For 8 crystals that contain nitrogen, the formation energy and Young's modulus were calculated with PBEsol. The calculations were run in the unnamed plane-wave code, and the results are collected in the table.

| crystal | formation energy (eV/atom) | Young's modulus (GPa) |
|---|---|---|
| YSc4N5 (Immm) | -1.98 | 365 |
| ZrV2CN2 (Imm2) | -1.08 | 372 |
| YSc2In2N5 (P1) | -1.08 | 273 |
| ZrNbMo2N4 (P2/m) | -0.96 | 534 |
| TaV2CN2 (P3m1) | -0.93 | 535 |
| Ga3AlN4 (P3m1) | -0.80 | 276 |
| Nb2W2CN3 (P3m1) | -0.76 | 600 |
| AlGa2In3N6 (P31m) | -0.35 | 188 |

The formation energy of AlGa2In3N6, -0.35 eV/atom, is the highest value in the table. At the other end, -1.98 eV/atom is obtained for YSc4N5. When the formation energy and the Young's modulus are compared across the table, no consistent relation is found.